Density and minimum direct gap for crystals that contain scandium

For 16 crystals that contain scandium, the density and minimum direct gap were calculated in VASP at the r2SCAN level and are listed in the table.

| crystal | density (g/cm³) | minimum direct gap (eV) |
|---|---|---|
| Sc3Al3Ga2N8 (Cmm2) | 4.0 | 3.088 |
| YScAl2N4 (P4mm) | 4.6 | 0.627 |
| Sc2AlInN4 (P4mm) | 5.4 | 0.816 |
| ScGaO3 (R-3c) | 4.6 | 3.796 |
| YScN2 (C2) | 5.1 | 0.999 |
| Cs3ScCl6 (Fm-3m) | 2.9 | 4.662 |
| La4LuSc3O12 (P-1) | 6.4 | 4.365 |
| YScO3 (R-3) | 4.6 | 5.123 |
| YSc2N3 (I4/mmm) | 4.8 | 0.684 |
| Sr2ScNbO6 (P4/mmm) | 5.1 | 1.257 |
| Y2Sc5InN8 (C222) | 5.2 | 0.891 |
| KScZr2O6 (Amm2) | 4.3 | 4.181 |
| La2ScAlO6 (I4/m) | 6.2 | 4.001 |
| LaMgScO4 (I4mm) | 5.3 | 3.340 |
| LiScO2 (Pnma) | 3.0 | 4.878 |
| ScAgO2 (P6_3/mmc) | 5.5 | 3.102 |

We see no clear link between the minimum direct gap and the density among these crystals.